Calculated band gaps of crystals of space group Cmc2_1

We calculate the band gaps of 11 crystals of space group Cmc2_1 with PBEsol, using VASP 6.6.1, and collect the results in the table below. The formula fixes the mean atomic mass, so this column is not a calculated result.

```
crystal	mean atomic mass (u)	band gap (eV)
Ga3AlN4	37	2.42
YAl3N4	28	2.71
Ga2InAs3	80	0.16
AlIn2N3	50	0.95
Si2N2O	20	4.94
ScAl3N4	23	3.61
MgZn3O4	36	1.25
Y2AlN3	41	1.59
W4Si7	85	0.00
ScAl2N3	23	2.86
GaAl3N4	26	3.51
```

In most cases a larger band gap comes with a lower mean atomic mass. A case that does not fit is the comparison of Ga3AlN4 (band gap 2.42 eV, mean atomic mass 37 u) with MgZn3O4 (band gap 1.25 eV, mean atomic mass 36 u), where the larger band gap is accompanied by a higher mean atomic mass. The band gap spans from 0.00 eV for W4Si7 to 4.94 eV for Si2N2O.